# Crystals that contain lead: effective hole mass and minimum direct gap

The table lists the effective hole mass and minimum direct gap of 8 crystals that contain lead, calculated with RPBE in GPAW 26.7.0. Before these calculations, the crystal structures were relaxed with PBEsol.

| crystal | structure | hole mass (mₑ) | minimum direct gap (eV) |
|---|---|---|---|
| Ge2Pb4TeSe4S | Amm2 | 0.2 | 0.6 |
| Mg2Pb4TeSe4S | Amm2 | 0.2 | 0.8 |
| TiPb3O6 | P4/mmm | 0.6 | 0.9 |
| MgPb2SeS2 | P-3m1 | 0.3 | 1.0 |
| CdPbTe2 | R3m | 0.5 | 1.5 |
| HfTiPb2O6 | P4/mmm | 0.4 | 2.4 |
| Nb2PbO6 | R3 | 2.1 | 2.8 |
| CaZr2PbO6 | Amm2 | 0.7 | 3.4 |

The largest minimum direct gap in the table belongs to CaZr2PbO6 (3.4 eV), the smallest to Ge2Pb4TeSe4S (0.6 eV). On the whole, entries whose effective hole mass is larger also show a larger minimum direct gap. TiPb3O6 runs against this trend: its effective hole mass is larger than that of HfTiPb2O6 (0.6 mₑ against 0.4 mₑ), yet its minimum direct gap, at 0.9 eV, is smaller than the 2.4 eV of HfTiPb2O6.